Table of change in volume per atom and distance to the site's neighbours for titanium-doped crystals that contain selenium

Below are 9 titanium-doped crystals that contain selenium with their change in volume per atom and distance to the site's neighbours, all computed with r2SCAN+D3(BJ) using VASP.

```json
[
  {"crystal": "BiSb3Te5Se", "crystal structure": "R3m", "defect": "Ti-doped, cell of 30 atoms", "change in volume (%)": -1.4, "mean distance to neighbours (Å)": 2.871},
  {"crystal": "ZrHfTe2Se2", "crystal structure": "P-3m1", "defect": "Ti-doped, cell of 24 atoms", "change in volume (%)": -1.5, "mean distance to neighbours (Å)": 2.792},
  {"crystal": "Ta2Se", "crystal structure": "P4/nmm", "defect": "Ti-doped, cell of 24 atoms", "change in volume (%)": -0.5, "mean distance to neighbours (Å)": 2.765},
  {"crystal": "Sb2Te2Se", "crystal structure": "R3m", "defect": "Ti-doped, cell of 35 atoms", "change in volume (%)": -1.2, "mean distance to neighbours (Å)": 2.761},
  {"crystal": "Sb2Se3", "crystal structure": "Pnma", "defect": "Ti-doped, cell of 40 atoms", "change in volume (%)": -1.8, "mean distance to neighbours (Å)": 2.637},
  {"crystal": "ZrSnSe4", "crystal structure": "P-3m1", "defect": "Ti-doped, cell of 24 atoms", "change in volume (%)": -1.8, "mean distance to neighbours (Å)": 2.604},
  {"crystal": "ZrSe2", "crystal structure": "CdI2 type", "defect": "Ti-doped, cell of 27 atoms", "change in volume (%)": -1.5, "mean distance to neighbours (Å)": 2.588},
  {"crystal": "Zr2HfSe6", "crystal structure": "P-31m", "defect": "Ti-doped, cell of 27 atoms", "change in volume (%)": -1.5, "mean distance to neighbours (Å)": 2.588},
  {"crystal": "PtSe2", "crystal structure": "CdI2 type", "defect": "Ti-doped, cell of 27 atoms", "change in volume (%)": 3.4, "mean distance to neighbours (Å)": 2.569}
]
```

A plot of change in volume per atom against distance to the site's neighbours for these crystals would show scatter rather than a trend.